Set: 12 sheets that contain selenium. Quantities: density of states near the Fermi level and mean nearest-neighbour distance. Source: PBE+D3(BJ) calculations in VASP.

| crystal | form | DOS within 0.2 eV of the Fermi level (states/eV per atom) | mean nearest-neighbour distance (Å) |
|---|---|---|---|
| NiSe | 3 layers | 1.3 | 2.35 |
| Sn2TeSe2S | single layer | 0.2 | 2.73 |
| InAuSe2 | turned 180°, Au over Se | 0.2 | 2.58 |
| Mn4TeSe3 | single layer | 0.5 | 2.39 |
| In6GeSe4S | single layer | 0.2 | 2.63 |
| AlInTeSe2 | single layer | 0.1 | 2.62 |
| NiPtSe2 | 2 layers | 0.6 | 2.37 |
| PtSeS | 5 layers | 0.2 | 2.45 |
| TaSe2 | parallel, Se over Se | 0.8 | 2.60 |
| GeSe2 | 2 layers | 0.3 | 2.57 |
| Ni2TeSe | single layer | 0.9 | 2.37 |
| GaIn2Se4 | turned 180°, Se over Se | 0.4 | 2.58 |

In most cases, where the density of states near the Fermi level is higher, the mean nearest-neighbour distance is smaller. Not all pairs follow the trend. TaSe2 has a higher density of states near the Fermi level than PtSeS (0.8 states/eV per atom vs. 0.2 states/eV per atom). Its mean nearest-neighbour distance is larger, though: 2.60 Å vs. 2.45 Å. The mean nearest-neighbour distance is largest for Sn2TeSe2S and smallest for NiSe. The two values are 2.73 Å and 2.35 Å.